**Transverse speed of sound and elastic constant C11 of crystals of space group P4/mmm**

8 crystals of space group P4/mmm were calculated with MACE-MPA-0 in MACE 0.3.16. The table gives their transverse speed of sound and elastic constant C11. Mean atomic mass comes from the formula, not from the calculations.

| crystal | transverse speed of sound (km/s) | C11 (GPa) | mean atomic mass (u) |
|---|---|---|---|
| HfTiCN | 4.49 | 545.19 | 63.1 |
| Fe8Co7Ni | 3.50 | 285.71 | 57.4 |
| TiSnPb2O6 | 3.09 | 274.21 | 67.7 |
| K2TaBiO6 | 3.50 | 270.44 | 56.4 |
| FeAuPt2 | 2.01 | 262.82 | 160.7 |
| GaNi5P | 2.99 | 243.42 | 56.3 |
| AlCo6Cu | 2.92 | 217.60 | 55.5 |
| TiAlCu2 | 3.01 | 162.12 | 50.5 |

A higher elastic constant C11 tends to go with a higher transverse speed of sound in this set. FeAuPt2 and TiAlCu2 go against this: FeAuPt2 has the higher elastic constant C11 (262.82 GPa against 162.12 GPa), yet its transverse speed of sound is lower, 2.01 km/s against 3.01 km/s.